# Calculated lattice parameter b, lattice parameter c and density of crystals of space group C2 that contain tin

The table covers 6 crystals of space group C2 that contain tin. Its columns give the lattice parameter b, lattice parameter c and density, as calculated with HSE06 in the unnamed code.

| crystal | b (Å) | c (Å) | density (g/cm³) |
|---|---|---|---|
| Cd2Sn2AsP3 | 5.971 | 6.00 | 4.996 |
| Cu4AgSn | 4.838 | 5.37 | 9.100 |
| Cu4AuSn | 4.817 | 5.33 | 10.810 |
| Cu4PdSn | 4.699 | 5.14 | 9.432 |
| Cu3Au2Sn | 4.683 | 5.35 | 12.468 |
| NiCu4Sn | 4.580 | 4.98 | 9.038 |

Most crystals with a larger lattice parameter b also show a larger lattice parameter c. The tendency does not hold for Cu4AuSn and Cu3Au2Sn. The lattice parameter b of Cu4AuSn is larger: 4.817 Å against 4.683 Å. But its lattice parameter c is smaller: 5.33 Å against 5.35 Å. The smallest lattice parameter b is found for NiCu4Sn, with 4.580 Å. The largest is found for Cd2Sn2AsP3, with 5.971 Å.